## Density, elastic constant C13, Young's modulus and bulk modulus of crystals of space group I4mm

Each row is one of 7 crystals of space group I4mm, with its density, elastic constant C13, Young's modulus and bulk modulus as calculated with MACE-MPA-0 in MACE 0.3.16.

| crystal | density (g/cm³) | C13 (GPa) | Young's modulus (GPa) | bulk modulus (GPa) |
|---|---|---|---|---|
| ZrHfZn | 9.3 | 106.2 | 109.7 | 112.2 |
| VCoNiSi6 | 4.5 | 125.5 | 148.9 | 142.6 |
| ZrVMoN3 | 7.2 | 145.9 | 221.3 | 261.3 |
| CaLaAlO4 | 5.2 | 124.2 | 222.7 | 158.9 |
| HfTiCrN3 | 8.7 | 126.0 | 258.3 | 224.2 |
| ZrTi5CrN7 | 5.7 | 114.3 | 313.8 | 228.1 |
| Hf2Ta3Nb2C7 | 12.0 | 152.7 | 527.4 | 331.7 |

Broadly, crystals with a higher Young's modulus also have a higher bulk modulus, though not every pair follows this. Take HfTiCrN3 and ZrVMoN3, though. The Young's modulus of HfTiCrN3 is higher, 258.3 GPa to 221.3 GPa, but its bulk modulus, at 224.2 GPa, is lower than the 261.3 GPa of ZrVMoN3.